**Crystals of space group P4/mmm that contain ruthenium, density and volume per atom**

For 11 crystals of space group P4/mmm that contain ruthenium I calculated the density and volume per atom with PBE, running the calculations in GPAW. The table lists the results. The mean atomic mass is not a result of the calculations. It follows directly from each formula.

| crystal | density (g/cm³) | volume per atom (Å³) | mean atomic mass (u) |
|---|---|---|---|
| Al4CuRu | 4.47 | 16.9 | 45.4 |
| BaSr2Ru3O9 | 6.62 | 12.7 | 50.7 |
| Ba2RuSnO6 | 7.03 | 14.0 | 59.0 |
| ScTiRu2 | 7.91 | 15.5 | 73.7 |
| TiNbAl2Ru4 | 8.61 | 14.4 | 74.9 |
| TiRuPb2O6 | 8.77 | 12.5 | 65.9 |
| NbRuN2 | 8.89 | 10.4 | 55.5 |
| TiTaAl2Ru4 | 9.86 | 14.5 | 85.9 |
| AlRu2W | 12.05 | 14.2 | 103.2 |
| TiRu2W | 12.19 | 14.8 | 108.5 |
| Ta2RuW | 16.26 | 16.5 | 161.7 |

The density ranges from 4.47 g/cm³ for Al4CuRu up to 16.26 g/cm³ for Ta2RuW. Crystals with a higher mean atomic mass mostly have a higher density as well.

Compare ScTiRu2 with NbRuN2. With 73.7 u against 55.5 u, ScTiRu2 has a higher mean atomic mass, yet its density of 7.91 g/cm³ is lower than the 8.89 g/cm³ of NbRuN2. Compared with NbRuN2, ScTiRu2 is less dense although its atoms are heavier. Density equals the mean atomic mass divided by the volume per atom, and the volume per atom of ScTiRu2 is 15.5 Å³, against 10.4 Å³ for NbRuN2. That explains it. For the 3 crystals that contain tungsten, the density averages 13.50 g/cm³, against 7.77 g/cm³ for the remaining ones.